Results: Fermi velocity and density of states near the Fermi level of crystals of space group P-6m2

Below are the Fermi velocity and density of states near the Fermi level of 7 crystals of space group P-6m2. Every value was computed with LDA using Quantum ESPRESSO. Before these calculations, all structures had been relaxed using r2SCAN.

| crystal | mean Fermi velocity (×10⁵ m/s) | DOS within 0.2 eV of the Fermi level (states/eV per atom) |
|---|---|---|
| Cu2AgSn | 9.3 | 0.417 |
| Li2CdPb | 8.6 | 0.464 |
| Li2CdSn | 8.5 | 0.475 |
| Cd2AsI | 4.9 | 0.252 |
| BaAlSi | 4.4 | 0.565 |
| HfWN2 | 2.9 | 0.240 |
| ZrMoN2 | 2.4 | 0.438 |

Cu2AgSn has the highest Fermi velocity in the table, at 9.3 ×10⁵ m/s, while ZrMoN2 has the lowest Fermi velocity, at 2.4 ×10⁵ m/s. Across these crystals, the density of states near the Fermi level and the Fermi velocity do not appear to be related in any obvious way. Of the crystals in the table, 3 contain cadmium. Their mean Fermi velocity is 7.3 ×10⁵ m/s, while that of the others is 4.8 ×10⁵ m/s.